Using the unnamed code with PBEsol, density, density of states near the Fermi level and minimum optical phonon frequency were computed for 11 crystals of space group I4mm that contain silicon, and these values make up the table below.

| crystal | density (g/cm³) | DOS within 0.2 eV of the Fermi level (states/eV per atom) | min. optical phonon at Γ (cm⁻¹) |
|---|---|---|---|
| BaAuSi2Ge | 7.4 | 0.2 | 89.86 |
| LaIrSi3 | 7.8 | 0.3 | 115.71 |
| CdIrSi3 | 8.0 | 0.4 | 100.09 |
| MoSiC | 6.6 | 0.4 | 122.15 |
| ZrHfSiN3 | 8.9 | 0.1 | -377.63 |
| BaPtSi3 | 7.2 | 0.3 | 117.15 |
| BaPdSiGe2 | 6.8 | 0.4 | 110.54 |
| MoSiGe | 7.8 | 0.1 | 201.09 |
| VSiGe | 6.3 | 0.4 | 219.83 |
| WSiGe | 11.1 | 0.2 | 186.07 |
| LiLaSi3 | 4.2 | 0.4 | -66.41 |

Density and density of states near the Fermi level tend to move in opposite directions here, a higher density mostly coming with a lower density of states near the Fermi level. CdIrSi3 runs against this trend. Its density is higher than that of BaPtSi3 (8.0 g/cm³ against 7.2 g/cm³), yet its density of states near the Fermi level is higher (0.4 states/eV per atom against 0.3 states/eV per atom). WSiGe and MoSiGe do not follow the tendency either. Here WSiGe has the higher density, at 11.1 g/cm³ against 7.8 g/cm³ for MoSiGe, while its density of states near the Fermi level is higher, with 0.2 states/eV per atom against 0.1 states/eV per atom. The density ranges from 4.2 g/cm³ for LiLaSi3 up to 11.1 g/cm³ for WSiGe. Look at the sign of each phonon frequency in the table. A negative sign indicates an imaginary frequency, and this means the structure is unstable in the present form. Not all of the crystals here need be makeable, and calculations of this kind cannot settle that. Some exist only on paper.